## Table of minimum direct gap, volume per atom and density for crystals of space group Pmn2_1

The minimum direct gap, volume per atom and density shown here for 8 crystals of space group Pmn2_1 come from r2SCAN+rVV10 calculations run in VASP 6.6.1.

| crystal | minimum direct gap (eV) | volume per atom (Å³) | density (g/cm³) |
|---|---|---|---|
| GeSnSe2 | 1.1 | 25.3 | 5.73 |
| Ga2AsP | 1.6 | 21.3 | 4.79 |
| CdSnO2 | 1.0 | 15.4 | 7.07 |
| In2AsP | 0.5 | 26.8 | 5.20 |
| InHO2 | 2.6 | 9.9 | 6.17 |
| MgZnO2 | 2.3 | 11.7 | 4.30 |
| GeSnS2 | 1.4 | 22.6 | 4.69 |
| Al2AsP | 1.7 | 21.5 | 3.08 |

Crystals with a larger volume per atom mostly have a smaller minimum direct gap. One exception is GeSnS2: its volume per atom is larger than that of CdSnO2 (22.6 Å³ against 15.4 Å³), yet its minimum direct gap is larger (1.4 eV against 1.0 eV). Averaged over the 3 crystals that contain oxygen, the minimum direct gap is 2.0 eV. For the rest it is 1.3 eV.